## Table of minimum direct gap and mean nearest-neighbour distance for crystals that contain silicon

We calculated the minimum direct gap and mean nearest-neighbour distance of 8 crystals that contain silicon. The method was r2SCAN, and the program was VASP. The results are in the table. The mean atomic mass came from the formula alone, not from the calculations.

| crystal | structure | minimum direct gap (eV) | mean nearest-neighbour distance (Å) | mean atomic mass (u) |
|---|---|---|---|---|
| SiO2 | P3_221 | 6.88 | 1.6125 | 20 |
| Si3Ge2O10 | Imm2 | 5.42 | 1.6391 | 26 |
| Ti3SiC4 | P-43m | 1.02 | 1.9642 | 27 |
| Si11Sn | Pmm2 | 0.49 | 2.3706 | 36 |
| CsAlSiO4 | P6_3 | 5.42 | 1.8565 | 36 |
| SiSn3O8 | Cmmm | 2.07 | 1.9063 | 43 |
| Si5Ge3Sn2 | Cm | 0.56 | 2.4250 | 60 |
| SiGe7 | P-4m2 | 0.75 | 2.4357 | 67 |

The largest minimum direct gap belonged to SiO2. It came to 6.88 eV. The smallest belonged to Si11Sn, at 0.49 eV. A larger minimum direct gap generally went with a smaller mean nearest-neighbour distance. This was a tendency, not a strict rule. The tendency failed for SiGe7 and Si11Sn. SiGe7 had a larger minimum direct gap (0.75 eV against 0.49 eV). But its mean nearest-neighbour distance of 2.4357 Å was larger than the 2.3706 Å of Si11Sn.